# Net spin moment per atom, mean nearest-neighbour distance, density of states near the Fermi level and work function for a set of films with (100) faces

This table holds 8 films with (100) faces. Each row gives the net spin moment per atom, mean nearest-neighbour distance, density of states near the Fermi level and work function, calculated with PBE in the unnamed code.

```
crystal	crystal structure	film	net moment per atom (μB)	mean nearest-neighbour distance (Å)	DOS within 0.2 eV of the Fermi level (states/eV per atom)	work function (eV)
Fe2Co5(100)	–	8 Å, Fe at the surface	2.023	2.42	1.2	4.276
Co2Si(100)	Pnma	9.8 Å	0.437	2.30	1.0	4.416
FeMoAs2(100)	Pmn2_1	8.4 Å	0.607	2.41	0.8	4.474
MnFeGe4(100)	I422	5.9 Å	0.622	2.45	0.6	4.249
NbMnGe4(100)	C2/m	12.6 Å	0.330	2.64	0.6	4.476
Mn2AlB2(100)	Cmmm	8.7 Å	0.583	2.01	0.5	4.510
V2SeO3(100)	–	9 Å, Se at the surface	0.358	1.94	0.5	5.198
YTiO3(100)	Pnma	11.4 Å	0.200	2.03	0.3	3.164
```

- The net spin moment per atom and the density of states near the Fermi level tend to rise together. A larger net spin moment per atom usually goes with a higher density of states near the Fermi level.
- An exception is MnFeGe4(100) against Co2Si(100). Its net spin moment per atom is larger (0.622 μB against 0.437 μB), yet its density of states near the Fermi level is lower (0.6 states/eV per atom against 1.0 states/eV per atom).
- The mean density of states near the Fermi level is 0.9 states/eV per atom for the 3 crystals that contain iron and 0.6 states/eV per atom for all others.
- At the top of the density of states near the Fermi level scale stands Fe2Co5(100), with 1.2 states/eV per atom. At the bottom stands YTiO3(100), with 0.3 states/eV per atom.